### Computed maximum atomic spin moment and maximum gap near the Fermi level for point defects in crystals that contain nitrogen

The table reports maximum atomic spin moment and maximum gap near the Fermi level for 6 point defects in crystals that contain nitrogen. These values were not measured but calculated, with r2SCAN0 in VASP 6.6.1. The calculations were carried out on structures that had already been relaxed with r2SCAN.

| crystal | crystal structure | defect | max. spin moment of an atom (μB) | max. gap near the Fermi level (eV) |
|---|---|---|---|---|
| Li14P2N6O3 | P-3 | N vacancy, cell of 24 atoms | 0.07 | 2.1 |
| Zn4Si3GeN8 | P1 | Zn vacancy (site 1 of 4), cell of 31 atoms | 0.58 | 2.6 |
| ScAl2InN4 | P3m1 | Al vacancy (site 2 of 2), cell of 31 atoms | 0.60 | 2.6 |
| Sc4AlInN6 | C2/m | F interstitial, cell of 49 atoms | 0.53 | 2.7 |
| Mg2SiGeN4 | Pc | 12.5% S | 0.14 | 3.0 |
| BN | zinc blende | Hg-doped, cell of 54 atoms | 0.15 | 4.2 |

No clear relation between maximum atomic spin moment and maximum gap near the Fermi level is apparent in this table. The largest maximum gap near the Fermi level in the table is found for Hg-doped BN (4.2 eV), and the smallest maximum gap near the Fermi level for the N vacancy in Li14P2N6O3 (2.1 eV).